Computed band gap and ionisation energy for films that contain oxygen

For 14 films that contain oxygen, we calculated the band gap and ionisation energy. The calculations used r2SCAN and were carried out in the unnamed code.

| crystal | crystal structure | film | band gap (eV) | ionisation energy (eV) |
|---|---|---|---|---|
| NbAlO4(100) | P2_1 | 9.7 Å | 3.02 | 7.800 |
| Al2O3(11-20) | R-3 | 9.6 Å | 4.48 | 7.627 |
| SnSiO4(010) | Cmmm | 16.3 Å | 2.22 | 7.418 |
| MgTiO3(11-20) | R3c | 10.1 Å | 3.26 | 7.287 |
| NiMoO4(110) | Cmcm | 4.7 Å | 1.34 | 7.172 |
| LiTaO3(11-20) | R3c | 10.4 Å | 4.02 | 7.131 |
| Zr2Ge4SeO11(10-11) | – | 12 Å, Se at the surface | 2.68 | 6.391 |
| HfO2(100) | P4_2/nmc | 14.1 Å | 4.38 | 6.019 |
| LaBiO4(001) | C2/c | 10.3 Å | 1.13 | 5.933 |
| MgZnO2(11-20) | P3m1 | 6.5 Å | 2.75 | 5.908 |
| YTaO4(110) | C2/c | 14.2 Å | 4.48 | 5.512 |
| Cd2SiO4(010) | Pbam | 9.7 Å | 1.12 | 5.355 |
| Na2Be2O3(001) | P2_1/c | 12.3 Å | 3.66 | 4.844 |
| LaSO(110) | Cmce | 5.4 Å | 2.48 | 4.177 |

At the top of the ionisation energy scale sits NbAlO4(100), with 7.800 eV. At the bottom sits LaSO(110), with 4.177 eV. In this table, the ionisation energy and the band gap show no clear relation. By ionisation energy, HfO2(100) and MgZnO2(11-20) are close to twins, at 6.019 eV and 5.908 eV. By band gap, they are clearly apart, at 4.38 eV and 2.75 eV.